### Calculated density of states near the Fermi level, formation energy and mean nearest-neighbour distance of crystals of space group R-3m that contain tantalum

PBEsol calculations in VASP give the density of states near the Fermi level, formation energy and mean nearest-neighbour distance of the 20 crystals of space group R-3m that contain tantalum listed here. Unlike the other columns, the mean atomic mass comes from the formula alone.

| crystal | DOS within 0.2 eV of the Fermi level (states/eV per atom) | formation energy (eV/atom) | mean nearest-neighbour distance (Å) | mean atomic mass (u) |
|---|---|---|---|---|
| HfTa2Nb2N5 | 0.40 | −1.32 | 2.1908 | 79.6 |
| TaNb4N5 | 0.46 | −1.19 | 2.1820 | 62.3 |
| Hf2Ta3C5 | 0.27 | −0.85 | 2.2399 | 96.0 |
| HfTa4C5 | 0.27 | −0.76 | 2.2285 | 96.2 |
| ZrTaW2N4 | 0.48 | −0.75 | 2.1684 | 87.0 |
| Ta3Nb2C5 | 0.33 | −0.66 | 2.2187 | 78.9 |
| TaNbB2 | 0.20 | −0.64 | 2.2863 | 73.9 |
| Ta2Nb3P5 | 0.65 | −0.61 | 2.5024 | 79.5 |
| Ta4CrC5 | 0.36 | −0.50 | 2.1747 | 83.6 |
| Ta3WC4 | 0.34 | −0.45 | 2.2020 | 96.8 |
| TiTaSi2 | 0.60 | −0.31 | 2.5228 | 71.2 |
| Ta2Nb3As5 | 0.79 | −0.18 | 2.5985 | 101.5 |
| TaAgP2 | 0.34 | −0.16 | 2.5852 | 87.7 |
| TiTaW2Mo4 | 0.61 | −0.14 | 2.7118 | 122.5 |
| TaBiTe4 | 0.66 | −0.11 | 2.9410 | 150.1 |
| TaVSi2 | 0.79 | −0.06 | 2.4532 | 72.0 |
| TaRu | 1.17 | 0.01 | 2.7237 | 141.0 |
| Zr2Ta3 | 1.64 | 0.12 | 2.8657 | 145.1 |
| TaVTe2 | 1.23 | 0.22 | 2.7575 | 121.8 |
| TaNb | 1.42 | 0.31 | 2.8172 | 136.9 |

At 2.9410 Å, the mean nearest-neighbour distance of TaBiTe4 is the largest in the table. At 2.1684 Å, that of ZrTaW2N4 is the smallest. In most cases, the crystals with the larger mean nearest-neighbour distance also have the higher formation energy. Against this tendency, Hf2Ta3C5 has a larger mean nearest-neighbour distance than Ta4CrC5 (2.2399 Å against 2.1747 Å) and yet a lower formation energy (−0.85 eV/atom against −0.50 eV/atom). HfTa2Nb2N5 and Ta3Nb2C5 have nearly the same mean nearest-neighbour distance, 2.1908 Å and 2.2187 Å, but clearly different formation energies, −1.32 eV/atom and −0.66 eV/atom.